# Computed values for crystals of two elements: bulk moduli

Using r2SCAN+D4 as implemented in the unnamed plane-wave code, the bulk moduli were computed for 13 crystals of two elements. The table summarizes these values. While the other quantities were calculated, the mean atomic mass is obtained simply from the formula.

| crystal | structure | bulk modulus (GPa) | mean atomic mass (u) |
|---|---|---|---|
| LaBr3 | P6_3/m | 30 | 94.7 |
| TiB2 | AlB2 type | 263 | 23.2 |
| ZrN | rock salt | 265 | 52.6 |
| NiTi | CsCl type | 175 | 53.3 |
| ZrSi2 | Cmcm | 130 | 49.1 |
| NiAs | NiAs type | 152 | 66.8 |
| AlCl3 | C2/m | 17 | 33.3 |
| SiS2 | Ibam | 11 | 30.7 |
| RuO2 | rutile | 284 | 44.4 |
| Na2S | antifluorite | 31 | 26.0 |
| NbN | rock salt | 327 | 53.5 |
| PtAs2 | pyrite | 157 | 115.0 |
| CoSi2 | fluorite | 202 | 38.4 |

In this set, NbN stands at the top in bulk modulus, with 327 GPa, and SiS2 at the bottom, with 11 GPa. For the crystals listed, the mean atomic mass and the bulk modulus appear to vary independently of each other. Little separates NiTi and NbN in mean atomic mass (53.3 u and 53.5 u), but their bulk modulus clearly differs, at 175 GPa and 327 GPa respectively.